**Table of electron affinity, ionisation energy and band gap for films with (001) faces**

For 9 films with (001) faces, the electron affinity, ionisation energy and band gap given below were calculated with PBE using VASP 6.6.1. The crystal structures were relaxed beforehand with PBEsol.

| crystal | crystal structure | film | electron affinity (eV) | ionisation energy (eV) | band gap (eV) |
|---|---|---|---|---|---|
| RbAuTe(001) | Pmma | 14.4 Å | 2.508 | 3.5 | 1.000 |
| Ge(001) | diamond | 5.7 Å, H-capped | 3.241 | 5.1 | 1.852 |
| SnTe(001) | rock salt | 12.6 Å | 3.557 | 3.9 | 0.380 |
| MgTi2O5(001) | Cmcm | 15.0 Å | 3.833 | 6.1 | 2.245 |
| SiGe(001) | C2/m | 20.1 Å, H-capped | 3.836 | 4.6 | 0.752 |
| Na3Ag2Cl5(001) | – | 14 Å, Ag at the surface | 4.029 | 5.8 | 1.745 |
| TiO2(001) | P2_1/c | 4.9 Å | 4.610 | 7.5 | 2.843 |
| RuP4(001) | P-1 | 11.6 Å | 4.702 | 4.9 | 0.239 |
| CdSnO3(001) | C2/m | 7.0 Å | 6.256 | 7.7 | 1.402 |

Of the crystals listed, CdSnO3(001) has the largest electron affinity (6.256 eV) and RbAuTe(001) the smallest electron affinity (2.508 eV). In most cases the ionisation energy is higher where the electron affinity is larger. The tendency does not hold for RuP4(001) and MgTi2O5(001): the electron affinity of RuP4(001) is larger (4.702 eV against 3.833 eV), while its ionisation energy is lower (4.9 eV against 6.1 eV). For the 3 crystals that contain oxygen, the mean electron affinity is 4.900 eV, against 3.646 eV for the others. The electron affinity of TiO2(001) (4.610 eV) is close to that of RuP4(001) (4.702 eV), while the ionisation energy is 7.5 eV and 4.9 eV respectively.